### Computed Fermi velocity and mean nearest-neighbour distance of selected crystals of three elements

This table gives the Fermi velocity and mean nearest-neighbour distance of 9 crystals of three elements, as obtained from PBE+rVV10L calculations carried out in VASP 6.6.1. The mean atomic mass in the table is not a result of the calculations. It follows directly from the chemical formula.

| crystal | structure | mean Fermi velocity (×10⁵ m/s) | mean nearest-neighbour distance (Å) | mean atomic mass (u) |
|---|---|---|---|---|
| Ti2AlRu | P3m1 | 2.566 | 2.65 | 55.95 |
| Ti2AlAg | P3m1 | 2.565 | 2.78 | 57.65 |
| TiTeS | P3m1 | 2.968 | 2.54 | 69.18 |
| LiPd2Ge | Heusler | 7.060 | 2.62 | 73.10 |
| TiWGe | I4mm | 3.331 | 2.73 | 101.45 |
| Zn2BiBr | R3m | 4.033 | 2.70 | 104.91 |
| HfTeS | P3m1 | 3.700 | 2.66 | 112.72 |
| NaSrHg2 | Heusler | 5.451 | 3.34 | 127.95 |
| SrTlHg2 | Heusler | 8.397 | 3.32 | 173.30 |

In most cases, a higher Fermi velocity goes together with a higher mean atomic mass. The trend does not hold for LiPd2Ge and HfTeS. Although LiPd2Ge has the higher Fermi velocity of the two (7.060 ×10⁵ m/s against 3.700 ×10⁵ m/s), its mean atomic mass is lower than that of HfTeS (73.10 u against 112.72 u). Among the crystals in the table, SrTlHg2 has the highest Fermi velocity (8.397 ×10⁵ m/s) and Ti2AlAg has the lowest Fermi velocity (2.565 ×10⁵ m/s).